The following table contains the calculated change in volume per atom, distance to the site's neighbours and substitution energy for 10 arsenic-doped crystals. All values were obtained with PBEsol in GPAW 26.7.0.

\begin{tabular}{lrrrrr}
\hline
crystal & crystal structure & defect & change in volume (\%) & mean distance to neighbours (Å) & substitution energy (eV) \\
\hline
MnAlCoSi & F-43m & As-doped, cell of 32 atoms & 0.64 & 2.43 & 1.13 \\
Pb4Se3S & P4/mmm & As-doped, cell of 32 atoms & -0.34 & 2.98 & 1.51 \\
Sc2Ge3Te3Se3 & C2/m & As-doped, cell of 33 atoms & -0.62 & 2.73 & 0.70 \\
Si & C2/m & As-doped, cell of 32 atoms & 0.19 & 2.42 & 0.48 \\
AlP & zinc blende & As-doped, cell of 32 atoms & 0.69 & 2.44 & 0.33 \\
Si5Ge7 & R3 & As-doped, cell of 24 atoms & 0.96 & 2.48 & 0.44 \\
PbSe & rock salt & As-doped, cell of 32 atoms & -0.78 & 2.98 & 1.54 \\
Si7Ge & P-42m & As-doped, −2.25\% biaxial strain in the (001) plane, cell of 32 atoms & 0.11 & 2.40 & 0.22 \\
Si3Ge5 & Pmm2 & As-doped, cell of 32 atoms & 0.14 & 2.50 & 0.59 \\
Si5Ge & Pmma & As-doped, cell of 48 atoms & 0.08 & 2.46 & 0.38 \\
\hline
\end{tabular}

In most cases, a larger distance to the site's neighbours was accompanied by a higher substitution energy. The trend was broken by As-doped Si5Ge7 and As-doped MnAlCoSi: although the distance to the site's neighbours was larger for As-doped Si5Ge7 (2.48 Å) than for As-doped MnAlCoSi (2.43 Å), the substitution energy of As-doped Si5Ge7 was lower, at 0.44 eV against 1.13 eV. As-doped AlP and As-doped Si were also an exception: As-doped AlP had the larger distance to the site's neighbours (2.44 Å against 2.42 Å), yet its substitution energy was lower than that of As-doped Si (0.33 eV against 0.48 eV). Averaged over the 3 crystals that contain selenium, the substitution energy was 1.25 eV, whereas the average over the rest was 0.51 eV. The highest substitution energy in the set belonged to As-doped PbSe, at 1.54 eV, while As-doped Si7Ge had the lowest substitution energy, at 0.22 eV. A similar distance to the site's neighbours did not imply a similar substitution energy: As-doped MnAlCoSi (2.43 Å) and As-doped AlP (2.44 Å) had values of substitution energy of 1.13 eV and 0.33 eV, respectively.

All defects were neutral, and their energies refer to atoms exchanged with the pure elements.